### Formation energy and lattice parameter a across a set of crystals of space group I4/m that contain nitrogen

These 8 crystals of space group I4/m that contain nitrogen are listed with their formation energy and lattice parameter a, which we calculated with PBE in Quantum ESPRESSO 7.5.

```
crystal  formation energy (eV/atom)  a (Å)
V5CN4                       -0.9111   6.53
YAl4N5                      -1.0947   6.68
Li6I3N                      -0.9591   6.74
Ti5CN4                      -1.5944   6.74
Sc4InN5                     -1.4569   7.21
Hf5CN4                      -1.6233   7.22
YSc4N5                      -1.8447   7.26
Zr5CN4                      -1.6261   7.30
```

As the lattice parameter a goes up, the formation energy mostly goes down. The trend fails for Li6I3N and YAl4N5. Li6I3N leads in lattice parameter a, 6.74 Å to 6.68 Å, and yet its formation energy of -0.9591 eV/atom is higher than the -1.0947 eV/atom of YAl4N5. Swap one element down the group and the lattice parameter a follows no steady direction: Ti5CN4 6.74 Å, Zr5CN4 7.30 Å, Hf5CN4 7.22 Å.